The table below lists the change in volume per atom, substitution energy, distance to the site's neighbours and maximum atomic spin moment of 8 point defects in crystals that contain chlorine, all calculated with PBEsol in GPAW 26.7.0.

```
crystal     crystal structure                      defect  change in volume (%)  substitution energy (eV)  mean distance to neighbours (Å)  max. spin moment of an atom (μB)
CsICl2                   R-3m  Se-doped, cell of 32 atoms                -1.320                     1.480                             2.40                             0.302
Ca2Br3Cl                   Pm  Bi-doped, cell of 24 atoms                 0.920                     5.632                             3.05                             0.308
Li2BrCl                  Imma  Se-doped, cell of 32 atoms                 0.027                     2.913                             2.68                             0.317
LiCl                rock salt  Se-doped, cell of 54 atoms                 0.896                     3.607                             2.63                             0.318
Cs2LiInCl4               P4mm  Se-doped, cell of 32 atoms                 0.416                     3.456                             2.55                             0.341
CsCl                rock salt  Se-doped, cell of 32 atoms                 0.929                     3.454                             3.53                             0.348
RbKTiCl6                F-43m   V-doped, cell of 36 atoms                -0.543                     2.432                             2.30                             0.970
Cs2ReCl6                Fm-3m   W-doped, cell of 36 atoms                 0.026                    -0.663                             2.38                             2.121
```

If you sort by substitution energy, Bi-doped Ca2Br3Cl comes out on top with 5.632 eV and W-doped Cs2ReCl6 at the bottom with -0.663 eV. On the whole, change in volume per atom and substitution energy rise together here. Where the change in volume per atom is larger, the substitution energy is usually higher as well. Se-doped CsCl and Se-doped LiCl go against the trend. The change in volume per atom is larger for Se-doped CsCl (0.929 % versus 0.896 %), but the substitution energy of Se-doped CsCl (3.454 eV) is lower than that of Se-doped LiCl (3.607 eV). Among the 4 crystals that contain caesium, the mean substitution energy is 1.932 eV. The remaining crystals give 3.646 eV.

All defects here are neutral. Their energies refer to atoms exchanged with the pure elements.